## Work function and density of states near the Fermi level for a set of films with (110) faces

The table below lists the work function and density of states near the Fermi level of 7 films with (110) faces. All values were calculated with PBE in VASP.

```
crystal          crystal structure                    film  work function (eV)  DOS within 0.2 eV of the Fermi level (states/eV per atom)
CoN(110)               zinc blende                   9.0 Å                 5.1                                                        0.6
TaMo(110)                        –  9 Å, Mo at the surface                 4.3                                                        1.0
InTe(110)                rock salt                  15.6 Å                 4.3                                                        0.5
Ru(110)                        fcc                   8.1 Å                 4.3                                                        1.3
NbVBC(110)                       –  8 Å, Nb at the surface                 4.1                                                        0.4
HfTaSi(110)                   Fmmm                   4.5 Å                 4.0                                                        0.8
Zr2HfTi2N5(110)             I4/mmm                   4.5 Å                 2.5                                                        0.6
```

For this set of crystals, the density of states near the Fermi level does not follow the work function in any obvious way. CoN(110) has the largest work function in the table (5.1 eV), and Zr2HfTi2N5(110) the smallest (2.5 eV).